The table below lists the surface energy and mean nearest-neighbour distance of 8 films with (0001) faces, as calculated with EAM in LAMMPS.

| crystal | crystal structure | film | surface energy (J/m²) | mean nearest-neighbour distance (Å) |
|---|---|---|---|---|
| Al3Ni2(0001) | P-3m1 | 4.9 Å | 1.372 | 2.4441 |
| Ni(0001) | hcp | 4.0 Å | 1.753 | 2.4829 |
| TaCo3(0001) | R-3m | 4.1 Å | 2.028 | 2.5087 |
| Cu(0001) | hcp | 12.6 Å | 1.216 | 2.5332 |
| TiNi3(0001) | P6_3/mmc | 6.2 Å | 1.728 | 2.5531 |
| ReW4(0001) | R-3m | 4.5 Å | 3.062 | 2.6500 |
| W4Mo(0001) | R-3m | 13.6 Å | 3.339 | 2.6932 |
| Pd2Pt(0001) | P-3m1 | 20.2 Å | 1.230 | 2.7376 |

The surface energy ranges from 1.216 J/m² for Cu(0001) to 3.339 J/m² for W4Mo(0001). The mean nearest-neighbour distance does not follow the surface energy in any evident way here.